Crystals that contain fluorine: net spin moment per atom and effective electron mass

This table holds 10 crystals that contain fluorine. The net spin moment per atom and effective electron mass shown for each were calculated with PBE in VASP 6.6.1.

<table>
<tr><th>crystal</th><th>structure</th><th>net moment per atom (μB)</th><th>electron mass (mₑ)</th></tr>
<tr><td>VF2</td><td>rutile</td><td>1.00</td><td>0.57</td></tr>
<tr><td>MnZnF4</td><td>I4_1/a</td><td>0.83</td><td>0.46</td></tr>
<tr><td>LiFeF4</td><td>I4_1/amd</td><td>0.83</td><td>4.98</td></tr>
<tr><td>RbKMnF4</td><td>I4mm</td><td>0.71</td><td>0.52</td></tr>
<tr><td>FeSnF4</td><td>Cmmm</td><td>0.67</td><td>0.79</td></tr>
<tr><td>RbVF3</td><td>P6_3/mmc</td><td>0.60</td><td>0.60</td></tr>
<tr><td>MgMn3F8</td><td>Immm</td><td>0.42</td><td>0.56</td></tr>
<tr><td>LiInNi2F8</td><td>I422</td><td>0.33</td><td>5.14</td></tr>
<tr><td>MnF2</td><td>P4_2/mnm</td><td>0.00</td><td>0.53</td></tr>
<tr><td>NiF2</td><td>P4_2/mnm</td><td>0.00</td><td>2.17</td></tr>
</table>

VF2 and MgMn3F8 have nearly the same effective electron mass (0.57 mₑ and 0.56 mₑ) but clearly different net spin moments per atom (1.00 μB and 0.42 μB). I find no clear connection between effective electron mass and net spin moment per atom among these crystals.